**Crystals of space group Cc: calculated lattice parameter c and mean nearest-neighbour distance**

Table 1 lists the lattice parameter c and mean nearest-neighbour distance of 6 crystals of space group Cc. I calculated all values with optB88-vdW in CP2K.

```
crystal  c (Å)  mean nearest-neighbour distance (Å)
SnSiO4   8.997                               1.6765
Li2GeS3  6.487                               2.2844
Au2GeS3  6.788                               2.3111
ZnSnAsP  7.180                               2.4754
Nb3AsP2  6.298                               2.5583
CdSnAsP  7.378                               2.6065
```

At 8.997 Å, the lattice parameter c of SnSiO4 is the largest in the table. The smallest lattice parameter c, 6.298 Å, belongs to Nb3AsP2. The lattice parameters c and mean nearest-neighbour distances in the table do not vary together in any evident manner. The 3 crystals that contain tin have a mean lattice parameter c of 7.852 Å, compared with 6.524 Å for the remaining ones.